The table below lists the Poisson's ratio, elastic constant C44 and volume per atom of 7 crystals that contain ruthenium, calculated with r2SCAN+SOC in the unnamed code. The mean atomic mass needs no calculation, since it follows from the formula alone.

```
crystal     structure  Poisson's ratio  C44 (GPa)  mean atomic mass (u)  volume per atom (Å³)
PdRuSi2        P4/mmm             0.38      50.15                  65.9                 13.18
VRuSb    half-Heusler             0.36      50.09                  91.3                 18.07
NbRuSb   half-Heusler             0.32      71.83                 105.2                 19.49
TaRuSb   half-Heusler             0.32      78.84                 134.6                 19.41
RuSi        CsCl type             0.31      87.24                  64.6                 12.36
TiRu        CsCl type             0.28      92.01                  74.5                 14.42
AlRu        CsCl type             0.27     135.19                  64.0                 13.25
```

The elastic constant C44 ranges from 50.09 GPa for VRuSb to 135.19 GPa for AlRu. If the crystals are compared in pairs, the one with the higher elastic constant C44 usually has the lower Poisson's ratio. PdRuSi2 and VRuSb go against this tendency. The elastic constant C44 is higher for PdRuSi2 (50.15 GPa) than for VRuSb (50.09 GPa), whereas the Poisson's ratio of PdRuSi2, 0.38, is higher than that of VRuSb, 0.36. The series VRuSb 50.09 GPa, NbRuSb 71.83 GPa, TaRuSb 78.84 GPa differs in one element only, taken successively down its group. Along it, the elastic constant C44 rises each time.